**Shear modulus and maximum zone-centre phonon frequency without LO shift across crystals of space group P4/nmm**

The table lists shear modulus and maximum zone-centre phonon frequency without LO shift for 13 crystals of space group P4/nmm, all computed with PBEsol in VASP.

```
crystal,shear modulus (GPa),"max. phonon at Γ, no LO shift (cm⁻¹)"
Na2ScH4ClO4,13,3497
YScN2,139,610
TaVN,166,566
LiBeAs,37,565
MoSiAs,90,453
AgBiTeO,35,364
HfGeS,92,306
BaBrF,19,263
Co2Sb,55,254
RbAgS,15,221
HfGeSe,79,220
HfGeTe,68,212
LaAgSb2,36,160
```

There is no clear relation between the maximum zone-centre phonon frequency without LO shift and the shear modulus in this table. Down the group, the maximum zone-centre phonon frequency without LO shift goes down step by step (HfGeS 306 cm⁻¹, HfGeSe 220 cm⁻¹, HfGeTe 212 cm⁻¹).